We ran r2SCAN+D3(BJ) calculations in the unnamed plane-wave code for 7 crystals that contain indium. The table gives the resulting elastic constant C12, mean nearest-neighbour distance and estimated Vickers hardness for each of them.

```
crystal        structure  C12 (GPa)  mean nearest-neighbour distance (Å)  estimated Vickers hardness (GPa)
InSb         zinc blende      35.71                               2.8233                               3.4
In2AsP               R3m      43.95                               2.5744                               4.8
InAs         zinc blende      47.58                               2.6323                               4.4
Al3Ga2InAs6         P31m      50.61                               2.4574                               6.3
InP          zinc blende      56.03                               2.5463                               5.2
Al3Ga2InP6          P31m      60.25                               2.3691                               7.4
Al3Ga2InN6          P31m     134.79                               1.9159                              16.3
```

Crystals with a larger mean nearest-neighbour distance mostly have a lower elastic constant C12. This does not hold for InAs and In2AsP. The mean nearest-neighbour distance of InAs is larger (2.6323 Å against 2.5744 Å), but its elastic constant C12 of 47.58 GPa is higher than the 43.95 GPa of In2AsP.